# Calculated values of gap between filled and empty levels, substitution energy and change in volume per atom for point defects in crystals that contain copper

For 11 point defects in crystals that contain copper, the table gives the gap between filled and empty levels, substitution energy and change in volume per atom as we calculate them with HSE06, using the unnamed code.

| crystal | crystal structure | defect | gap between filled and empty levels (eV) | substitution energy (eV) | change in volume (%) |
|---|---|---|---|---|---|
| MgCu2SiS4 | Pmn2_1 | Sb-doped, cell of 32 atoms | 0.7 | 2.917 | 3.26 |
| BaCuSi2P3 | P2_1/m | Pb-doped, cell of 28 atoms | 1.1 | 1.753 | 3.76 |
| CuInS2 | P-4m2 | Br-doped, cell of 32 atoms | 0.0 | 1.447 | 2.99 |
| Cu3AsS4 | Pmn2_1 | Pb-doped, cell of 32 atoms | 0.0 | 1.416 | 4.76 |
| In4CuAg3Te8 | P-4 | As-doped, cell of 32 atoms | 0.0 | 1.389 | −1.64 |
| Ca3Zn2Cu2P4 | P-3m1 | Sb-doped, cell of 33 atoms | 0.6 | 0.877 | 2.70 |
| GaCuTe2 | I-42d | Zn-doped, cell of 32 atoms | 0.0 | 0.435 | −0.37 |
| Cu3PSe4 | I-42m | As-doped, cell of 32 atoms | 0.9 | 0.222 | 1.01 |
| Al2CuAgTe4 | I-4 | S-doped, cell of 32 atoms | 2.1 | −0.544 | −2.23 |
| ZnCu2GeS4 | I-42m | Si-doped, cell of 40 atoms | 1.8 | −0.907 | −0.63 |
| Cu2ZnSnS4 | I-42m | Hf-doped, cell of 32 atoms | 1.5 | −2.896 | 0.09 |

- We see substitution energy and change in volume per atom move together in most rows: a crystal with a higher substitution energy usually has a larger change in volume per atom.
- As-doped In4CuAg3Te8 and As-doped Cu3PSe4 go against this tendency: As-doped In4CuAg3Te8 has the higher substitution energy (1.389 eV against 0.222 eV), yet its change in volume per atom is smaller, −1.64 % against 1.01 %.
- The tendency fails for Sb-doped MgCu2SiS4 and Pb-doped Cu3AsS4 too. Here Sb-doped MgCu2SiS4 reaches the higher substitution energy (2.917 eV against 1.416 eV), and yet the change in volume per atom of Sb-doped MgCu2SiS4 is smaller than that of Pb-doped Cu3AsS4, at 3.26 % compared with 4.76 %.
- We find nearly the same substitution energy for Pb-doped Cu3AsS4 and As-doped In4CuAg3Te8, 1.416 eV and 1.389 eV, while their values of change in volume per atom, 4.76 % and −1.64 %, differ clearly.
- Averaged over the 3 crystals that contain zinc, the substitution energy is −0.975 eV, against 1.129 eV for the remaining crystals.
- The substitution energy ranges from −2.896 eV for Hf-doped Cu2ZnSnS4 to 2.917 eV for Sb-doped MgCu2SiS4.

Each defect is neutral, and its energy counts atoms exchanged with the pure elements.